**Results for elemental crystals: density and volume per atom**

Using the unnamed code and revPBE, we obtained the density and volume per atom of 14 elemental crystals, listed in the table that follows.

```json
[
  {"crystal": "K (bcc)", "density (g/cm³)": 0.8, "volume per atom (Å³)": 79.7},
  {"crystal": "Ba (bcc)", "density (g/cm³)": 3.4, "volume per atom (Å³)": 67.1},
  {"crystal": "Sr (fcc)", "density (g/cm³)": 2.5, "volume per atom (Å³)": 57.6},
  {"crystal": "Sr (bcc)", "density (g/cm³)": 2.5, "volume per atom (Å³)": 57.1},
  {"crystal": "Na (P6_3/mmc)", "density (g/cm³)": 1.0, "volume per atom (Å³)": 39.4},
  {"crystal": "Na (bcc)", "density (g/cm³)": 1.0, "volume per atom (Å³)": 39.3},
  {"crystal": "Yb (fcc)", "density (g/cm³)": 7.5, "volume per atom (Å³)": 38.1},
  {"crystal": "Sn (diamond)", "density (g/cm³)": 5.2, "volume per atom (Å³)": 37.8},
  {"crystal": "Sb (R-3m)", "density (g/cm³)": 6.1, "volume per atom (Å³)": 33.0},
  {"crystal": "Pd (diamond)", "density (g/cm³)": 7.0, "volume per atom (Å³)": 25.3},
  {"crystal": "Mg (P6/mmm)", "density (g/cm³)": 1.7, "volume per atom (Å³)": 23.9},
  {"crystal": "Ga (bcc)", "density (g/cm³)": 5.9, "volume per atom (Å³)": 19.7},
  {"crystal": "Ta (bcc)", "density (g/cm³)": 16.3, "volume per atom (Å³)": 18.5},
  {"crystal": "Ni (bcc)", "density (g/cm³)": 8.7, "volume per atom (Å³)": 11.2}
]
```

At the top end of the volume per atom values sits K with 79.7 Å³. At the bottom end is Ni with 11.2 Å³. As a rule, though not a strict one, the volume per atom decreases as the density increases. Ba and Na (bcc) run against this pattern. Ba has the higher density (3.4 g/cm³ vs. 1.0 g/cm³), and still its volume per atom, 67.1 Å³, is larger than the 39.3 Å³ found for Na (bcc). Comparing Ba with Na (bcc), the first has more volume per atom but still the higher density. This follows from its heavier atoms, with a mean mass of 137.3 u rather than 23.0 u. A second exception is Yb, which has a higher density than Mg (7.5 g/cm³ against 1.7 g/cm³), yet its volume per atom is larger than that of Mg (38.1 Å³ against 23.9 Å³). The higher density of Yb comes from its heavier atoms. Its mean atomic mass is 173.1 u, compared with 24.3 u for Mg, and this more than makes up for its larger volume per atom.